### Calculated volume per atom and density for crystals of space group P1

For 9 crystals of space group P1, the table gives volume per atom and density. Everything in it was computed with PET-MAD-S 1.6 in UPET 0.3.1. The mean atomic mass is taken from the formula, not from any of the calculations.

```
crystal       volume per atom (Å³)  mean atomic mass (u)  density (g/cm³)
ZnCu2SiSe3S                 20.289                    61             5.01
GaIn3Te3Se                  27.906                   109             6.52
AlIn5SbAs3PN                25.381                    83             5.41
ZrHfTi2S8                   18.699                    52             4.60
ScGa2InN4                   13.120                    44             5.62
Ba2SeS3                     30.773                    75             4.05
Al3Ga5P4N4                  15.133                    38             4.18
ZnCu2SnSeS3                 20.641                    61             4.89
GaAlAs2                     22.898                    62             4.47
```

Ba2SeS3 has the largest volume per atom in the table (30.773 Å³), and ScGa2InN4 has the smallest volume per atom (13.120 Å³). Going up in mean atomic mass, the volume per atom mostly goes up as well: a higher mean atomic mass tends to come with a larger volume per atom. One exception is GaIn3Te3Se compared with Ba2SeS3: the mean atomic mass of GaIn3Te3Se is higher (109 u against 75 u), but its volume per atom is smaller, at 27.906 Å³ against 30.773 Å³. The 4 crystals that contain selenium have a mean volume per atom of 24.902 Å³. The rest come to 19.046 Å³.